We report calculated maximum gap near the Fermi level and maximum atomic spin moment for 8 gallium vacancies. Calculations used PBEsol in GPAW. All structures had been relaxed with PBE prior to these calculations.

```
crystal     crystal structure                                      defect  max. gap near the Fermi level (eV)  max. spin moment of an atom (μB)
AlGaO3                    R32                Ga vacancy, cell of 39 atoms                               3.408                             0.291
CsGaS2                   C2/c                Ga vacancy, cell of 31 atoms                               2.311                             0.186
Al2GaN3                    Cm  Ga vacancy (site 2 of 2), cell of 35 atoms                               2.300                             0.226
GaAlN2                  P-4m2                Ga vacancy, cell of 31 atoms                               1.965                             0.225
AlGa5P6                  P3m1  Ga vacancy (site 1 of 5), cell of 47 atoms                               0.869                             0.181
AlGa6InN8               P-42m  Ga vacancy (site 2 of 3), cell of 31 atoms                               0.505                             0.228
Al2Ga3InN6               P3m1  Ga vacancy (site 2 of 3), cell of 35 atoms                               0.501                             0.268
Ga5InN6                  P3m1  Ga vacancy (site 5 of 5), cell of 35 atoms                               0.269                             0.256
```

The maximum gap near the Fermi level ranges from 0.269 eV for the Ga vacancy in Ga5InN6 to 3.408 eV for the Ga vacancy in AlGaO3. The data give no consistent trend linking maximum gap near the Fermi level to maximum atomic spin moment. The Ga vacancy in Al2GaN3 and the Ga vacancy in AlGa6InN8 have nearly equal maximum atomic spin moment (0.226 μB and 0.228 μB) but clearly different maximum gap near the Fermi level (2.300 eV and 0.505 eV). The maximum gap near the Fermi level averages 0.425 eV over the 3 entries that contain indium and 2.171 eV over all other entries.